## Table of calculated densities of states near the Fermi level: crystals of space group P3m1

For 6 crystals of space group P3m1, the densities of states near the Fermi level were calculated with revPBE+D3(BJ) using Quantum ESPRESSO, and the results are given in the table. The geometries used here had been obtained beforehand by relaxation with PBE. The mean atomic mass listed in the table is obtained from the formula alone, not from the calculations.

| crystal | DOS within 0.2 eV of the Fermi level (states/eV per atom) | mean atomic mass (u) |
|---|---|---|
| Cu2SeS | 0.81 | 59.53 |
| In2CO | 0.20 | 64.41 |
| AlInSbP | 0.07 | 73.63 |
| GaInSbP | 0.16 | 84.32 |
| AlInBiP | 0.23 | 95.44 |
| In2Au3SnBi3 | 0.43 | 174.02 |

When the crystals are compared by density of states near the Fermi level, no consistent pattern in the mean atomic mass emerges. Averaged over the 3 crystals that contain phosphorus, the density of states near the Fermi level is 0.15 states/eV per atom. For the other crystals, the average is 0.48 states/eV per atom. Values of the density of states near the Fermi level range from 0.07 states/eV per atom for AlInSbP to 0.81 states/eV per atom for Cu2SeS.